## Computed surface energy, band gap and electron affinity for films that contain selenium

For this table we took 12 films that contain selenium and ran PBEsol calculations in VASP 6.6.1 to get their surface energy, band gap and electron affinity.

| crystal | crystal structure | film | surface energy (J/m²) | band gap (eV) | electron affinity (eV) |
|---|---|---|---|---|---|
| CdHgTeSe(11-20) | P3m1 | 4.5 Å | 0.16 | 1.8 | 3.744 |
| Ge2SnSe3(010) | Cm | 8.0 Å | 0.28 | 0.8 | 4.032 |
| MgCd2Te2Se(11-20) | P3m1 | 8.9 Å | 0.29 | 1.7 | 3.805 |
| Pb5Te3Se2(11-20) | R-3m | 8.9 Å | 0.33 | 0.8 | 3.911 |
| InCuSe2(11-20) | R3m | 8.2 Å | 0.34 | 0.3 | 4.524 |
| Cd3TeSeS(100) | Imm2 | 6.5 Å | 0.35 | 1.2 | 4.108 |
| AlInSe3(11-20) | R3c | 10.0 Å | 0.39 | 0.8 | 4.937 |
| MgZn3SeS3(010) | Cm | 3.9 Å | 0.39 | 3.1 | 3.200 |
| Ge4Te2SeS(010) | Cm | 6.0 Å | 0.41 | 0.6 | 4.269 |
| GaCuSe2(110) | I-42d | 11.9 Å | 0.42 | 0.9 | 4.254 |
| SrAlGaSe4(101) | P4/nbm | 7.2 Å | 0.63 | 1.9 | 3.730 |
| NaGdSeS(11-20) | R3m | 4.1 Å | 0.66 | 1.9 | 3.445 |

For electron affinity, the range ran from 3.200 eV for MgZn3SeS3(010) up to 4.937 eV for AlInSe3(11-20). As a tendency rather than a strict rule, the crystals with the larger electron affinities had the smaller band gaps. An exception we marked was Cd3TeSeS(100). Its electron affinity of 4.108 eV was larger than the 3.911 eV of Pb5Te3Se2(11-20), but its band gap of 1.2 eV came out larger than the 0.8 eV of Pb5Te3Se2(11-20).